Density of states near the Fermi level, formation energy and volume per atom for crystals of two elements: calculated values

Here we have 18 crystals of two elements. Their density of states near the Fermi level, formation energy and volume per atom were computed with r2SCAN+SOC, using the unnamed plane-wave code. Unlike the other columns, the mean atomic mass needs no calculation, since the formula fixes it.

```
crystal              DOS within 0.2 eV of the Fermi level (states/eV per atom)  formation energy (eV/atom)  volume per atom (Å³)  mean atomic mass (u)
GaRe3 (Pm-3n)                                                             0.67                        0.27                14.602                157.09
WN (zinc blende)                                                          0.93                        0.19                12.472                 98.92
CuAg3 (Cu3Au type)                                                        0.26                        0.09                15.858                 96.79
TaSn2 (I4/mcm)                                                            0.53                        0.04                22.274                139.46
Al5Ag (P4/mmm)                                                            0.34                        0.00                16.145                 40.46
TaNb3 (Fm-3m)                                                             1.43                        0.00                18.022                114.92
W3N (P6_322)                                                              0.50                       -0.01                13.206                141.38
V6Mo (R-3)                                                                1.38                       -0.04                13.579                 57.37
TaW (Fd-3m)                                                               0.75                       -0.06                16.764                182.39
WN (WC type)                                                              0.52                       -0.13                10.182                 98.92
Rh5Mo (P-62m)                                                             1.08                       -0.17                13.927                101.75
GaMo3 (Pm-3n)                                                             0.44                       -0.19                15.066                 89.39
V7Rh (Im-3m)                                                              1.20                       -0.20                13.175                 57.44
SrRh2 (cubic Laves)                                                       1.03                       -0.28                18.966                 97.81
Ti3Ir (Pm-3n)                                                             1.25                       -0.63                15.561                 83.96
LaRh2 (cubic Laves)                                                       0.47                       -0.73                18.674                114.91
Ti3C2 (P-3m1)                                                             0.67                       -0.90                12.071                 33.52
HfC (rock salt)                                                           0.12                       -1.14                12.459                 95.25
```

Sorting the table by density of states near the Fermi level does not bring the volume per atom into any clear order. The highest density of states near the Fermi level in the table belongs to TaNb3 (1.43 states/eV per atom), the lowest to HfC (0.12 states/eV per atom).